Data brief: elastic constant C12 and minimum optical phonon frequency of crystals of four elements

Using the unnamed code, PBEsol calculations were carried out for 15 crystals of four elements. The table holds their calculated elastic constant C12 and minimum optical phonon frequency.

```
crystal              C12 (GPa)  min. optical phonon at Γ (cm⁻¹)
Ba2ZrTiSe6 (Fm-3m)       41.18                           -59.21
Ba2ZrTiS6 (Fm-3m)        45.81                           -85.77
Cd2SiSnP4 (I-4)          55.87                            59.58
AmRbO2F2 (R-3m)          57.34                            85.78
Cu2ZnSnS4 (I-42m)        68.74                            73.25
LiYRhSb (F-43m)          79.32                           136.84
Al4CoNiRu2 (I4/mmm)      82.40                           146.25
LiLuRhSb (F-43m)         86.77                           145.99
LiScRhSb (F-43m)         93.61                           160.74
Mg2ZnCdO4 (P3m1)         93.79                            49.15
TiAlCoRu (F-43m)        129.42                           248.03
Sc2AlGaN4 (I-4)         139.25                           221.44
Zn2GaPN4 (I-4)          140.86                           169.12
AlCoCuRu (P4mm)         181.74                           180.33
NbMo3CN3 (P3m1)         197.67                           138.87
```

Across the table, the elastic constant C12 ranged from 41.18 GPa for Ba2ZrTiSe6 to 197.67 GPa for NbMo3CN3. Where the minimum optical phonon frequency was higher, the elastic constant C12 was usually higher too. An exception appeared between LiYRhSb and Mg2ZnCdO4. The minimum optical phonon frequency was 136.84 cm⁻¹ for LiYRhSb and 49.15 cm⁻¹ for Mg2ZnCdO4, but the elastic constant C12 was 79.32 GPa and 93.79 GPa, so the elastic constant C12 of LiYRhSb was lower. For the 3 entries that contain nitrogen, the mean elastic constant C12 came to 159.26 GPa. For the others it came to 84.67 GPa. A negative frequency in the table marked an imaginary phonon mode and meant that the structure, as computed, was not stable. Whether every crystal listed here can be synthesised was not established by the calculations. Some are known only as hypothetical structures.